For 12 crystals that contain phosphorus, the mean nearest-neighbour distance and density were calculated with vdW-DF-cx using SIESTA, and the results are given in the following table. The mean atomic mass was determined from the chemical formula and not from the calculations.

```
crystal      structure  mean atomic mass (u)  mean nearest-neighbour distance (Å)  density (g/cm³)
Sr2PH             P3m1                    52                                2.694              3.0
BP            wurtzite                    21                                1.974              2.9
Zn2PBr             R3m                    60                                2.385              4.2
Au2PbP2           Cmcm                   133                                2.411             10.5
NbPI             P-6m2                    84                                2.680              6.2
GaIn3Sb3P         Amm2                   101                                2.684              5.3
P2SeO2          I4/mmm                    35                                2.219              4.5
In2PN              R3m                    69                                2.289              5.5
Mg3Sb2As2P2      P-42m                    59                                2.694              3.6
GaAsP2S6            R3                    40                                2.213              3.0
MgGeP2          Pna2_1                    40                                2.402              2.9
Ga3InSb3P           Pm                    90                                2.571              5.2
```

The table showed a tendency for the density to be higher in crystals where the mean atomic mass was higher. This tendency did not hold for Sr2PH and P2SeO2. Although Sr2PH had the higher mean atomic mass (52 u against 35 u), its density of 3.0 g/cm³ was lower than the 4.5 g/cm³ of P2SeO2. Although the atoms of Sr2PH were heavier on average, Sr2PH was less dense than P2SeO2. This was because each atom occupied more volume, 28.9 Å³ compared with 12.8 Å³.